**Calculated elastic constant C44, mean nearest-neighbour distance and elastic constant C12 for crystals that contain ruthenium**

We calculate the elastic constant C44, mean nearest-neighbour distance and elastic constant C12 of 8 crystals that contain ruthenium with PBEsol in VASP and collect the values in the table below.

```
crystal	C44 (GPa)	mean nearest-neighbour distance (Å)	C12 (GPa)
RuWMo2 (Heusler)	118.1	2.6940	249
TiRu6Mo (P4/mmm)	183.6	2.6811	227
TaNbRu6 (P4/mmm)	190.6	2.7217	226
TiTaRu2 (Heusler)	93.9	2.6801	213
TaAl2Ru3 (P4/mmm)	108.4	2.6193	144
NbRuSb (half-Heusler)	70.3	2.6508	138
Al2RhRu (Heusler)	126.5	2.5722	133
Al3CoNiRu (P3m1)	86.7	2.4740	127
```

A larger mean nearest-neighbour distance tends to go with a higher elastic constant C12. TaNbRu6 breaks the pattern relative to RuWMo2. Its mean nearest-neighbour distance is larger (2.7217 Å against 2.6940 Å), and still its elastic constant C12 is lower (226 GPa against 249 GPa). The mean nearest-neighbour distance peaks at 2.7217 Å for TaNbRu6 and bottoms out at 2.4740 Å for Al3CoNiRu.